For 9 films with (11-20) faces that contain silver we calculated the surface energy and density of states near the Fermi level with PBEsol in Quantum ESPRESSO 7.5, and the results are gathered in the table below.

```
crystal            crystal structure   film  surface energy (J/m²)  DOS within 0.2 eV of the Fermi level (states/eV per atom)
AgRu(11-20)                     R-3m  8.1 Å                  1.810                                                        1.3
CoAg(11-20)                     R-3m  8.0 Å                  1.373                                                        1.2
La2CuAgSi2(11-20)              P-6m2  6.4 Å                  1.358                                                        0.8
CoAgSi4(11-20)                  R-3m  5.7 Å                  1.239                                                        0.4
CuAg(11-20)                     P3m1  5.5 Å                  1.324                                                        0.4
Cu2AgSn(11-20)                 P-6m2  4.1 Å                  0.955                                                        0.4
Ag(11-20)                       R-3m  5.7 Å                  1.195                                                        0.4
Al3CuAg(11-20)                  P3m1  6.3 Å                  1.001                                                        0.3
Ag2F(11-20)                CdI2 type  7.4 Å                  0.806                                                        0.1
```

As a rule of thumb for this table, a higher surface energy goes along with a higher density of states near the Fermi level, though not in every case. The tendency does not hold for Al3CuAg(11-20) and Cu2AgSn(11-20). Although the surface energy of Al3CuAg(11-20) is higher (1.001 J/m² against 0.955 J/m²), its density of states near the Fermi level is lower than that of Cu2AgSn(11-20) (0.3 states/eV per atom against 0.4 states/eV per atom). AgRu(11-20) shows the highest density of states near the Fermi level in this set, 1.3 states/eV per atom, and Ag2F(11-20) the lowest, 0.1 states/eV per atom.